Below are volume per atom and Poisson's ratio for 13 crystals that contain aluminium. All numbers come from PET-OMat-S calculations run in UPET.

```
crystal        structure  volume per atom (Å³)  Poisson's ratio
ScAlIn2N4             Cm                  14.2           0.3067
AlGaSbAs              Cm                  26.7           0.2501
CaAl2S4           spinel                  21.3           0.4304
Al8CoPtRh4Ru2       I4mm                  13.4           0.2747
Al2FeBiO6             R3                  10.6           0.2758
AlTlAsP           Pmn2_1                  25.6           0.2982
TiNb3Al4Ru8         R-3m                  14.7           0.2922
TaNb2Al7Ni2           Cm                  15.2           0.2545
Ta3Al3C5        P6_3/mmc                  11.3           0.2463
Li2AlGaTe2Se2         P1                  27.1           0.2869
Al6CuPt3Ir2         Cmmm                  14.2           0.3521
YSc2AlN4          I4/mmm                  11.8           0.2144
AlInAsP             P3m1                  24.9           0.2746
```

Between YSc2AlN4 (0.2144) and CaAl2S4 (0.4304) lies the whole spread of Poisson's ratio in this table. Within this set, the volume per atom cannot be read off from the Poisson's ratio.